### Effective hole mass and volume per atom for a set of crystals that contain boron

The following values of effective hole mass and volume per atom were computed for 10 crystals that contain boron. All calculations were performed with PBEsol in GPAW.

```
crystal             hole mass (mₑ)  volume per atom (Å³)
Ba2Zr6BCl17 (I4/m)           1.970                 24.83
GaIn2BAs4 (I-4)              0.082                 22.36
B2TeS2 (I4_1md)              0.434                 16.37
AlBP2 (R3m)                  0.346                 15.87
AlB2P3 (I-4m2)               0.307                 14.23
B3SbAsP (Imm2)               0.239                 14.16
BP (wurtzite)                0.363                 11.57
B6P5N (P31m)                 0.383                 10.50
TiHgB2O6 (R-3)               0.958                 10.39
AlB5N6 (P31m)                0.746                  6.55
```

At one end of the range lies Ba2Zr6BCl17, whose effective hole mass of 1.970 mₑ is the largest in the table. At the other end lies GaIn2BAs4, with 0.082 mₑ. No clear relation between the volume per atom and the effective hole mass can be seen in this table.